The table below lists the band gap, maximum atomic spin moment and lattice parameter c of 6 crystals of space group R-3, which we calculate with rVV10 in the unnamed plane-wave code.

| crystal | band gap (eV) | max. spin moment of an atom (μB) | c (Å) |
|---|---|---|---|
| Ag2ReCl6 | 0.67 | 1.741 | 16.90 |
| VCl3 | 0.00 | 1.650 | 17.16 |
| Cu2ReCl6 | 0.38 | 1.665 | 17.39 |
| CrSiTe3 | 0.51 | 3.004 | 20.71 |
| FeBr3 | 0.41 | 3.596 | 17.86 |
| Au2ReCl6 | 0.28 | 1.681 | 17.31 |

At the top of the range for maximum atomic spin moment stands FeBr3 with 3.596 μB. At the bottom stands VCl3 with 1.650 μB. Most crystals that have a larger maximum atomic spin moment also show a larger band gap. One departure is seen for FeBr3, whose maximum atomic spin moment of 3.596 μB is larger than the 1.741 μB of Ag2ReCl6, while its band gap of 0.41 eV is smaller than the 0.67 eV of Ag2ReCl6. For the 3 crystals that contain rhenium, the mean maximum atomic spin moment is 1.696 μB. For all others it is 2.750 μB.